# Elastic constant C33, density, elastic constant C44 and Young's modulus for a set of crystals that contain cadmium

For 13 crystals that contain cadmium, the elastic constant C33, density, elastic constant C44 and Young's modulus were computed with PET-OMat-S, using UPET 0.3.1. The results are given in the table.

```
crystal     structure  C33 (GPa)  density (g/cm³)  C44 (GPa)  Young's modulus (GPa)
Al7Cd          P4/mmm      100.6             3.59       16.9                     51
Mg2Cd4SeS5       P3m1       82.3             3.96       15.8                     47
Rb5Cd2As3      I4/mmm       34.9             4.18       11.9                     26
MgCd3SeS3         R3m       83.0             4.24       15.5                     47
Mg2ZnCdTe4       P3m1       66.6             4.53       11.7                     37
Mn2CdHgS4        P3m1       89.0             4.69       14.6                     46
ZnCd2HgS4        P3m1       99.5             5.17       16.7                     51
TiCdCu2Te4      I-42m       61.1             5.60       14.8                     34
Cd2HgSe2S        P3m1       75.7             5.89       13.6                     42
BaCd2As2        P-3m1       77.3             5.97       22.0                     62
CdPbTe2          R-3m       60.1             7.45       16.5                     40
CdFe3Sn           R3m      158.3             8.28       30.0                     88
Cd3CoCu3Ag       P4mm      109.5             9.18       47.2                     72
```

Crystals with a higher elastic constant C33 mostly have a higher Young's modulus as well, though this is a tendency and not a strict rule. The trend does not hold for Mn2CdHgS4 and BaCd2As2. The elastic constant C33 is 89.0 GPa for Mn2CdHgS4 and 77.3 GPa for BaCd2As2, while the Young's modulus is 46 GPa and 62 GPa respectively, so the Young's modulus of Mn2CdHgS4 is lower. Averaged over the 3 crystals that contain tellurium, the elastic constant C33 is 62.6 GPa. For the remaining crystals the mean is 91.0 GPa.

Keep in mind that these calculations say nothing about whether each crystal can be made. Some of them are known only from calculations.